Crystals of space group C222: calculated maximum zone-centre phonon frequency without LO shift, volume per atom and minimum optical phonon frequency

For 13 crystals of space group C222, the maximum zone-centre phonon frequency without LO shift, volume per atom and minimum optical phonon frequency given below were computed with UPET at the PET-OMat-S level.

| crystal | max. phonon at Γ, no LO shift (cm⁻¹) | volume per atom (Å³) | min. optical phonon at Γ (cm⁻¹) |
|---|---|---|---|
| CuPdSn8 | 155.1 | 25.0 | 48 |
| In2SbP | 179.5 | 24.7 | 23 |
| ZnNiSn8 | 175.1 | 24.7 | 39 |
| HfV2O6 | 954.6 | 20.7 | 68 |
| TiAl8Pt3 | 391.1 | 17.0 | -47 |
| Ta2NbAl6 | 336.2 | 16.9 | -88 |
| Ti2Al6Mo | 344.4 | 16.3 | -80 |
| WSi2O6 | 1042.8 | 16.2 | 49 |
| Ta2NbSi6 | 395.0 | 14.7 | 114 |
| ZrHf3O8 | 785.0 | 14.3 | 113 |
| Hf2CoNi3Si4 | 510.5 | 13.5 | 95 |
| ScNb2GaO8 | 881.8 | 13.3 | -91 |
| ZrHfV2O8 | 807.2 | 12.9 | -776 |

With some exceptions, the crystals with a higher maximum zone-centre phonon frequency without LO shift show a smaller volume per atom. A counterexample is given by HfV2O6 and Ta2NbSi6. With a maximum zone-centre phonon frequency without LO shift of 954.6 cm⁻¹, HfV2O6 exceeds Ta2NbSi6 (395.0 cm⁻¹) in this respect, but its volume per atom, 20.7 Å³, is larger than the 14.7 Å³ found for Ta2NbSi6. The largest volume per atom in the table, 25.0 Å³, belongs to CuPdSn8, and the smallest, 12.9 Å³, to ZrHfV2O8. The table reports phonon frequencies, with negative values standing for imaginary ones. Such frequencies indicate an instability of the structure in the form considered.